Table of maximum gap near the Fermi level and maximum atomic spin moment for 6 point defects in crystals that contain silicon. The calculations were done in VASP with PBEsol+D3(BJ). All geometries had been relaxed with PBE before this step.

```
crystal,crystal structure,defect,max. gap near the Fermi level (eV),max. spin moment of an atom (μB)
Mg2SiGeN4,Pc,"N vacancy (site 4 of 4), cell of 31 atoms",1.8,0.135
Si3GeSn2N8,Pm,6.25% C,0.9,0.379
Si3GeO8,P2/m,"Bi-doped, cell of 48 atoms",1.8,0.244
SiO2,P4_12_12,"H interstitial, cell of 25 atoms",3.3,0.365
Si3N4,P6_3/m,"C-doped, cell of 42 atoms",2.7,0.350
Si5GeN8,R-3m,"Si vacancy (4-fold site), cell of 27 atoms",2.0,0.001
```

Of all crystals in the table, Si3GeSn2N8 with 6.25% C has the largest maximum atomic spin moment (0.379 μB) and the Si vacancy in Si5GeN8 the smallest maximum atomic spin moment (0.001 μB). Maximum atomic spin moment and maximum gap near the Fermi level look unrelated in this set, at least as far as we can tell from the table.